**The minimum direct gaps of selected crystals of three elements, as calculated**

For 8 crystals of three elements, we report the minimum direct gaps as obtained from calculations with RPBE+D3, run in VASP. The crystal structures used here had already been relaxed with PBEsol before these calculations were run. The mean atomic mass in the table is not a result of the calculations but follows directly from the chemical formula.

```
crystal	structure	minimum direct gap (eV)	mean atomic mass (u)
GeSnO4	P-42_1m	1.1	43
Sr2HgN2	I4/mmm	1.0	81
Bi4Te3S3	Cm	0.5	131
GaCuTe2	I-42d	0.5	97
Sr2ZnN2	I4/mmm	0.9	54
K4BrCl3	R-3m	5.0	43
Si2N2O	Cmc2_1	5.2	20
Si3Ge3N8	C2	3.1	30
```

Looking at the minimum direct gap and the mean atomic mass side by side, one tends to fall as the other rises: a larger minimum direct gap mostly comes with a lower mean atomic mass. Set against Sr2ZnN2, Sr2HgN2 breaks the pattern: with 1.0 eV its minimum direct gap is larger than the 0.9 eV of Sr2ZnN2, but with 81 u its mean atomic mass is higher than the 54 u of Sr2ZnN2.